Listed below are 16 crystals of space group P3m1 that contain nitrogen together with their density, bulk modulus and Debye temperature. Each value is the result of a PET-OMat-S calculation performed in UPET.

| crystal | density (g/cm³) | bulk modulus (GPa) | elastic Debye temperature (K) |
|---|---|---|---|
| NbMoCN | 8.2 | 304 | 676.70 |
| Al2In4P3N3 | 4.7 | 86 | 317.21 |
| AlIn2N3 | 5.8 | 136 | 461.35 |
| Hf2NbMoN4 | 11.0 | 266 | 528.05 |
| HfNbRuN3 | 10.6 | 264 | 485.43 |
| In8P3N5 | 5.7 | 84 | 309.55 |
| TaCr3CN3 | 9.0 | 277 | 714.85 |
| CrRuN2 | 6.8 | 209 | 336.44 |
| ZrHfCrN3 | 9.3 | 217 | 570.54 |
| WSiN2 | 9.4 | 278 | 612.93 |
| Ga3InN4 | 6.2 | 147 | 528.99 |
| TiTaCrN3 | 9.2 | 255 | 547.58 |
| NbCrW2N4 | 11.7 | 305 | 591.32 |
| ZrNb5CN5 | 7.9 | 297 | 657.41 |
| In8Sb3As4N | 5.4 | 43 | 166.38 |
| AlWCN | 8.2 | 208 | 392.11 |

The density ranges from 4.7 g/cm³ for Al2In4P3N3 to 11.7 g/cm³ for NbCrW2N4. As a rule, the crystals whose bulk modulus is higher are also those whose density is higher. The tendency is not without exceptions.

One departure from the trend concerns NbMoCN and HfNbRuN3. With a bulk modulus of 304 GPa, NbMoCN lies above HfNbRuN3 at 264 GPa, but its density, 8.2 g/cm³, is lower than that of HfNbRuN3, 10.6 g/cm³. Another exception is found for ZrNb5CN5 and ZrHfCrN3. Although ZrNb5CN5 has the higher bulk modulus, at 297 GPa against 217 GPa, its density of 7.9 g/cm³ is lower than the 9.3 g/cm³ obtained for ZrHfCrN3. For the 5 crystals that contain indium, the density averages 5.6 g/cm³. The corresponding figure for the other crystals is 9.2 g/cm³. For NbMoCN and NbCrW2N4, the bulk modulus values of 304 GPa and 305 GPa are nearly equal, whereas the density values of 8.2 g/cm³ and 11.7 g/cm³ are not.

Whether all of these crystals can actually be prepared is not determined by the calculations, and several of them exist only on paper.